### Volume per atom and Debye temperature of crystals that contain arsenic

Calculations with MACE-MPA-0, performed in MACE 0.3.16, provide the volume per atom and Debye temperature of the 11 crystals that contain arsenic tabulated below.

<table>
<tr><th>crystal</th><th>volume per atom (Å³)</th><th>elastic Debye temperature (K)</th></tr>
<tr><td>Cd6Sb3As (R-3m)</td><td>30.74</td><td>101.6</td></tr>
<tr><td>AlIn2SbAs2 (P3m1)</td><td>29.35</td><td>224.8</td></tr>
<tr><td>Ga3InSbAs3 (Cm)</td><td>26.67</td><td>246.7</td></tr>
<tr><td>AlGa4Sb2As3 (Cm)</td><td>25.91</td><td>268.5</td></tr>
<tr><td>Ga4Sb2AsP (Pm)</td><td>25.72</td><td>271.5</td></tr>
<tr><td>BaCuRuAs2 (I-4m2)</td><td>21.51</td><td>233.5</td></tr>
<tr><td>Mg3AsP (P-3m1)</td><td>20.79</td><td>273.6</td></tr>
<tr><td>RuAsP (Pmn2_1)</td><td>15.81</td><td>518.3</td></tr>
<tr><td>VWAs2 (P-3m1)</td><td>15.52</td><td>451.8</td></tr>
<tr><td>Sc2GaAsN4 (Pm)</td><td>13.58</td><td>373.1</td></tr>
<tr><td>GaB6As (C2)</td><td>10.78</td><td>434.2</td></tr>
</table>

- Of all crystals listed, Cd6Sb3As shows the largest volume per atom (30.74 Å³). At the other end of the range stands GaB6As, with 10.78 Å³.
- Crystals with a higher Debye temperature tend to have a smaller volume per atom, although the relation is not strict.
- The trend does not hold for all pairs. The Debye temperature of AlGa4Sb2As3 is higher than that of BaCuRuAs2 (268.5 K against 233.5 K), but its volume per atom is larger (25.91 Å³ against 21.51 Å³).
- A comparison of group means shows that the 5 crystals that contain antimony average 27.68 Å³ in volume per atom, and the others 16.33 Å³.